Computed formation energy, volume per atom, density and density of states near the Fermi level for a set of crystals that contain titanium

We calculated the formation energy, volume per atom, density and density of states near the Fermi level of 15 crystals that contain titanium with WC in Quantum ESPRESSO 7.5. The results are collected in the table below.

```
crystal              formation energy (eV/atom)  volume per atom (Å³)  density (g/cm³)  DOS within 0.2 eV of the Fermi level (states/eV per atom)
Ti3AlSi (Pm-3m)                           0.130                 18.91             3.49                                                      0.823
Ti3AlGe (Pm-3m)                           0.247                 19.83             4.07                                                      0.937
TiN (zinc blende)                        −1.575                 11.83             4.34                                                      0.427
TiVSi (P4/nmm)                           −0.426                 14.04             5.00                                                      0.767
TiMoSi4 (P4/mmm)                         −0.519                 13.69             5.18                                                      0.335
Ti4CN3 (P4/mmm)                          −1.712                  9.49             5.37                                                      0.383
ZrTiSi (P4/nmm)                          −0.822                 17.22             5.37                                                      0.853
Ti2TaSi6 (C222)                          −0.615                 14.07             5.84                                                      0.301
Ti2WSi6 (C222)                           −0.578                 13.68             6.04                                                      0.276
TiMoC (R3m)                              −0.469                 12.49             6.91                                                      0.729
LaTi2BiO6 (R32)                          −2.722                 12.04             7.44                                                      0.410
Ti3TaC4 (Pm-3m)                          −0.942                 10.24             7.55                                                      0.224
TiNbAl2Ru4 (P4/mmm)                      −0.701                 14.08             8.83                                                      0.624
HfTiCN (P4/mmm)                          −1.481                 10.83             9.68                                                      0.283
Ti2Ta2CN (P3m1)                          −0.961                 12.99            10.30                                                      0.668
```

Of all crystals in the table, Ti3AlGe has the highest density of states near the Fermi level and Ti3TaC4 the lowest. The table shows a tendency for the density of states near the Fermi level to increase with the volume per atom. Some crystals do not fit this tendency. Compare Ti2TaSi6 and TiMoC. Ti2TaSi6 has the larger volume per atom, 14.07 Å³ against 12.49 Å³. Its density of states near the Fermi level, however, is lower: 0.301 states/eV per atom against 0.729 states/eV per atom. A further exception is Ti2WSi6 compared with TiN. The volume per atom of Ti2WSi6 is larger (13.68 Å³ versus 11.83 Å³), while its density of states near the Fermi level is lower (0.276 states/eV per atom versus 0.427 states/eV per atom). Although Ti2TaSi6 and TiNbAl2Ru4 are almost equal in volume per atom (14.07 Å³, 14.08 Å³), they differ clearly in density of states near the Fermi level (0.301 states/eV per atom, 0.624 states/eV per atom).